Crystals of three elements: minimum direct gap and mean nearest-neighbour distance

Listed are 12 crystals of three elements. For each, minimum direct gap and mean nearest-neighbour distance were calculated with rVV10, using VASP 6.6.1.

```
crystal           structure  minimum direct gap (eV)  mean nearest-neighbour distance (Å)
H3C3S                P2_1/c                     1.35                               1.2470
YAl3N4                P-43m                     2.96                               1.9878
PTeS2                    P1                     0.85                               2.2400
SnPbO2                 P4mm                     1.84                               2.2839
ZnPbS2                P-6m2                     0.35                               2.4997
Ca2Al2Se5             P-3m1                     0.50                               2.5639
NbFeSb         half-Heusler                     1.11                               2.6056
ZnPbSe2                P3m1                     1.17                               2.6195
Zr3Se2S4              P-3m1                     0.97                               2.6198
InBiSe3                 R3m                     0.74                               2.8537
YTlS2                  R-3m                     2.37                               2.8903
TlPbI3     cubic perovskite                     1.28                               3.4043
```

Of all entries, YAl3N4 has the largest minimum direct gap, at 2.96 eV, and ZnPbS2 the smallest, at 0.35 eV. In this table, mean nearest-neighbour distance does not follow minimum direct gap in any clear way. Crystals that contain selenium (4 entries) have a mean minimum direct gap of 0.84 eV, the others one of 1.51 eV.